**Crystals of three elements: volume per atom, density and minimum optical phonon frequency**

Calculations with r2SCAN in the unnamed plane-wave code supplied the volume per atom, density and minimum optical phonon frequency for the 12 crystals of three elements listed here. Unlike the other columns, the mean atomic mass was not calculated but derived from each formula.

| crystal | structure | volume per atom (Å³) | density (g/cm³) | mean atomic mass (u) | min. optical phonon at Γ (cm⁻¹) |
|---|---|---|---|---|---|
| ScBO3 | R-3c | 10.0 | 3.44 | 21 | 187.6 |
| Na3NbO8 | I-42m | 12.2 | 3.29 | 24 | −62.3 |
| VSiC2 | P6_3mc | 11.0 | 3.90 | 26 | 124.2 |
| Ca2In2O5 | Pmm2 | 15.5 | 4.63 | 43 | 81.4 |
| Lu2Si2O7 | C2/m | 12.5 | 6.24 | 47 | 90.8 |
| CoPd3Si8 | Pm-3m | 14.9 | 5.60 | 50 | 105.6 |
| NbCrN | P4/nmm | 11.1 | 7.92 | 53 | 142.0 |
| K3I2Cl | P-3m1 | 39.7 | 2.83 | 68 | 45.3 |
| Cd2TeS | R3m | 30.1 | 5.31 | 96 | 33.5 |
| Hf2WC3 | I4/mmm | 11.6 | 13.71 | 96 | 118.9 |
| Ga3In2Sb5 | I-4m2 | 31.3 | 5.55 | 105 | 37.8 |
| ZnCd5Te6 | P3m1 | 34.1 | 5.65 | 116 | 19.1 |

The highest minimum optical phonon frequency in the table belongs to ScBO3 (187.6 cm⁻¹), the lowest to Na3NbO8 (−62.3 cm⁻¹). Crystals with a larger volume per atom tend, on the whole, to have a lower minimum optical phonon frequency. The trend fails for K3I2Cl against Na3NbO8: K3I2Cl leads in volume per atom (39.7 Å³ against 12.2 Å³), but its minimum optical phonon frequency is higher (45.3 cm⁻¹ against −62.3 cm⁻¹).

In the table of phonon frequencies, a negative value stands for an imaginary frequency. Its presence means that the structure is not stable in this form.